The band gap, effective hole mass and effective electron mass shown for the following 7 crystals of space group F-43m that contain oxygen were obtained by calculation, with PBEsol as the method and Quantum ESPRESSO as the code.

```
crystal,band gap (eV),hole mass (mₑ),electron mass (mₑ)
BaSrVGaO6,1.55,1.153,1.57
Li5SbO,0.82,0.261,0.13
TiZn4SiO8,2.54,1.199,0.32
Cu8SeO3,0.75,0.385,0.67
Li5PO,0.74,0.332,0.15
Li5AsO,0.47,0.222,0.09
TiNi4SiO8,0.70,1.644,1.74
```

On the whole, the effective electron mass and the effective hole mass rise together: a larger effective electron mass mostly goes with a larger effective hole mass. For BaSrVGaO6 and TiZn4SiO8, the relation is reversed. The effective electron mass of BaSrVGaO6 is larger (1.57 mₑ against 0.32 mₑ), but its effective hole mass is smaller (1.153 mₑ against 1.199 mₑ). The 3 crystals that contain lithium have a mean effective electron mass of 0.12 mₑ, while the others have a mean of 1.07 mₑ.

The band gaps here come from PBEsol, which usually underestimates them compared with measurement. The calculations do not settle whether these crystals can all be made, and some are purely hypothetical.